Calculated electron affinity and mean nearest-neighbour distance for films that contain germanium

Here we collect 10 films that contain germanium and list their electron affinity and mean nearest-neighbour distance. All values were calculated with PBEsol, using GPAW.

| crystal | crystal structure | film | electron affinity (eV) | mean nearest-neighbour distance (Å) |
|---|---|---|---|---|
| GeS(11-20) | R3m | 7.5 Å | 4.033 | 2.44 |
| GeSnSeS(11-20) | R3m | 6.0 Å | 4.086 | 2.48 |
| Sc2GeTe2Se2(100) | Imm2 | 8.4 Å | 4.142 | 2.66 |
| Ge7C(11-20) | P3m1 | 3.8 Å | 4.370 | 2.23 |
| Si2Ge3C(11-20) | P3m1 | 3.7 Å | 4.387 | 2.09 |
| Si4GeC(11-20) | P3m1 | 3.6 Å | 4.430 | 2.06 |
| ZrGeO4(100) | I-4m2 | 3.8 Å | 4.516 | 1.87 |
| SiGeO4(010) | Pmn2_1 | 8.7 Å | 5.309 | 1.80 |
| GeO2(100) | P4_2/mnm | 11.1 Å | 6.403 | 1.87 |
| SiGe3F(010) | – | 13 Å, H-capped, F at the surface | 6.918 | 2.15 |

If we sort the table by electron affinity, SiGe3F(010) comes out on top with 6.918 eV and GeS(11-20) at the bottom with 4.033 eV. As a rule, the crystals with a larger mean nearest-neighbour distance have a smaller electron affinity, though the rule is not strict. The tendency does not hold everywhere. Take SiGe3F(010) and ZrGeO4(100): SiGe3F(010) has the larger mean nearest-neighbour distance, 2.15 Å against 1.87 Å, but its electron affinity of 6.918 eV is larger than the 4.516 eV of ZrGeO4(100).